# A table of mean nearest-neighbour distance and band gap for crystals that contain antimony

Listed below are 14 crystals that contain antimony with their mean nearest-neighbour distance and band gap, each worked out in SIESTA with PBEsol+D3.

| crystal | structure | mean nearest-neighbour distance (Å) | band gap (eV) |
|---|---|---|---|
| AlSb | zinc blende | 2.67 | 1.188 |
| K2AgSbCl6 | Fm-3m | 2.79 | 1.033 |
| Ga3SbP2 | Imm2 | 2.40 | 0.696 |
| Sr2AuSb | Heusler | 3.35 | 0.436 |
| Al2Ga3Sb5 | R3m | 2.65 | 0.419 |
| AlGa3Sb4 | P-4m2 | 2.65 | 0.376 |
| AlIn4SbP4 | Cm | 2.51 | 0.310 |
| GaAlSb2 | P3m1 | 2.65 | 0.244 |
| GaInSb2 | R3m | 2.69 | 0.000 |
| GaIn2Sb3 | I-4m2 | 2.74 | 0.000 |
| InSb | zinc blende | 2.82 | 0.000 |
| GaInSbP | I-4m2 | 2.53 | 0.000 |
| Sb4Te3Se3 | C2/m | 2.89 | 0.000 |
| AlIn6Sb7 | R3m | 2.78 | 0.000 |

If we split the table, the 6 crystals that contain indium come to a mean band gap of 0.052 eV, against 0.549 eV for all others. The mean nearest-neighbour distance does not follow the band gap in any obvious way across this set of crystals.